# Electron affinity, effective hole mass, effective electron mass and minimum direct gap for a set of sheets that contain tellurium

Below are the calculated electron affinity, effective hole mass, effective electron mass and minimum direct gap of 6 sheets that contain tellurium. All values were obtained with LDA in CP2K. Structural relaxation preceded these calculations and was carried out with r2SCAN+D3(BJ).

```
crystal,form,electron affinity (eV),hole mass (mₑ),electron mass (mₑ),minimum direct gap (eV)
GaTe,2 layers,3.842,0.454,0.243,1.312
Mo2TeS3,single layer,4.074,2.150,0.503,1.545
BiSb5Te9,single layer,4.582,0.523,0.091,0.927
Bi3SbTe6,single layer,4.644,0.440,0.088,1.074
Bi2Te3,single layer,4.654,0.483,0.086,1.224
GeBiTe3,3 layers,4.705,0.534,0.085,0.640
```

In most cases, a larger effective electron mass goes with a smaller electron affinity. Mo2TeS3 and GaTe run against this tendency: Mo2TeS3 has the larger effective electron mass (0.503 mₑ against 0.243 mₑ), yet its electron affinity is larger (4.074 eV against 3.842 eV). At 0.503 mₑ, the effective electron mass of Mo2TeS3 is the largest in the set. That of GeBiTe3, 0.085 mₑ, is the smallest.